**Formation energy and minimum direct gap of crystals of space group Cmmm**

The table below lists the formation energy and minimum direct gap of 18 crystals of space group Cmmm, calculated with PBE in SIESTA 5.4.2.

```json
[
  {"crystal": "BaSrZr2O6", "formation energy (eV/atom)": -3.40, "minimum direct gap (eV)": 3.339},
  {"crystal": "BaSr2Zr3O9", "formation energy (eV/atom)": -3.39, "minimum direct gap (eV)": 3.416},
  {"crystal": "Sr2CaTi3O9", "formation energy (eV/atom)": -3.27, "minimum direct gap (eV)": 2.107},
  {"crystal": "ScTaO4", "formation energy (eV/atom)": -3.22, "minimum direct gap (eV)": 2.503},
  {"crystal": "YNbO4", "formation energy (eV/atom)": -3.15, "minimum direct gap (eV)": 2.277},
  {"crystal": "BaZr2PbO6", "formation energy (eV/atom)": -3.05, "minimum direct gap (eV)": 3.370},
  {"crystal": "Ba3ZrSn2O9", "formation energy (eV/atom)": -2.69, "minimum direct gap (eV)": 1.781},
  {"crystal": "Sr3ZrSn2O9", "formation energy (eV/atom)": -2.66, "minimum direct gap (eV)": 2.300},
  {"crystal": "Ca3ZrSn2O9", "formation energy (eV/atom)": -2.52, "minimum direct gap (eV)": 2.264},
  {"crystal": "HfSi2SnO8", "formation energy (eV/atom)": -2.35, "minimum direct gap (eV)": 2.208},
  {"crystal": "TiSi2SnO8", "formation energy (eV/atom)": -2.29, "minimum direct gap (eV)": 1.686},
  {"crystal": "HfPbO4", "formation energy (eV/atom)": -2.11, "minimum direct gap (eV)": 0.273},
  {"crystal": "TaBiO4", "formation energy (eV/atom)": -2.05, "minimum direct gap (eV)": 1.864},
  {"crystal": "TaAsO4", "formation energy (eV/atom)": -1.92, "minimum direct gap (eV)": 1.247},
  {"crystal": "Sc3AlN4", "formation energy (eV/atom)": -1.88, "minimum direct gap (eV)": 0.296},
  {"crystal": "Sc2GaInN4", "formation energy (eV/atom)": -1.00, "minimum direct gap (eV)": 0.443},
  {"crystal": "Ga4Te3S", "formation energy (eV/atom)": -0.31, "minimum direct gap (eV)": 0.177},
  {"crystal": "Ge3PbTe4", "formation energy (eV/atom)": -0.15, "minimum direct gap (eV)": 0.266}
]
```

- We can see a general tendency here: where the formation energy is higher, the minimum direct gap is mostly smaller.
- Sr3ZrSn2O9 is one case that doesn't fit. Its formation energy of −2.66 eV/atom is higher than the −3.27 eV/atom of Sr2CaTi3O9. Its minimum direct gap of 2.300 eV is larger than the 2.107 eV of Sr2CaTi3O9.
- Averaging over the 14 crystals that contain oxygen, we obtain a minimum direct gap of 2.188 eV, whereas the rest of the table gives 0.295 eV.
- Consider Ca3ZrSn2O9 2.264 eV, Sr3ZrSn2O9 2.300 eV, Ba3ZrSn2O9 1.781 eV. Here one element moves down its group of the periodic table, and the minimum direct gap goes up at some steps and down at others.

These calculations do not show whether each crystal here can be made, and a few of them exist only on paper.